Using PBE in CP2K 2026.2, we calculated the band gap and volume per atom of 7 crystals of space group C2/m that contain tellurium, and the results are collected in the table below. Unlike the other columns, the mean atomic mass was not calculated but simply read off the chemical formula. PBE usually gives volumes slightly larger than measured ones, and so densities that are slightly too low.

| crystal | band gap (eV) | volume per atom (Å³) | mean atomic mass (u) |
|---|---|---|---|
| CdPb5Te6 | 0.652 | 34.347 | 159.5 |
| Pb2TeS | 0.621 | 31.193 | 143.5 |
| Te | 0.000 | 33.107 | 127.6 |
| K2LaLuTe4 | 1.358 | 37.653 | 112.8 |
| GeSnTe2 | 0.231 | 30.648 | 111.6 |
| PdTeSe | 0.000 | 23.505 | 104.3 |
| K2LaYTe4 | 1.361 | 38.031 | 102.1 |

A larger volume per atom tends to go with a larger band gap in this table. One pair that breaks the pattern is Te and GeSnTe2. Although Te has a larger volume per atom (33.107 Å³, compared with 30.648 Å³ for GeSnTe2), its band gap is smaller (0.000 eV, compared with 0.231 eV). Of all the crystals here, K2LaYTe4 has the largest volume per atom, at 38.031 Å³, and PdTeSe the smallest volume per atom, at 23.505 Å³.